Calculations with PBEsol in ABINIT supplied the phonon-limited resistivity at 300 K and volume per atom shown for the 7 crystals with the cubic Laves structure in this table.

| crystal | resistivity from phonons at 300 K (μΩ cm) | volume per atom (Å³) |
|---|---|---|
| Cu2Ag | 4.3 | 13.2 |
| InCu2 | 6.8 | 14.4 |
| HfMo2 | 12.0 | 17.6 |
| HfW2 | 11.0 | 17.9 |
| YAl2 | 36.2 | 19.8 |
| LaAl2 | 50.6 | 21.8 |
| SrAl2 | 17.6 | 22.9 |

Of the crystals in the table, SrAl2 has the largest volume per atom, at 22.9 Å³, and Cu2Ag has the smallest, at 13.2 Å³. There is a broad tendency for the volume per atom to follow the phonon-limited resistivity at 300 K, so that a higher phonon-limited resistivity at 300 K mostly comes with a larger volume per atom. Among the crystals that break the pattern are HfMo2 and HfW2, where a higher phonon-limited resistivity at 300 K for HfMo2 (12.0 μΩ cm against 11.0 μΩ cm) goes with a smaller volume per atom (17.6 Å³ against 17.9 Å³).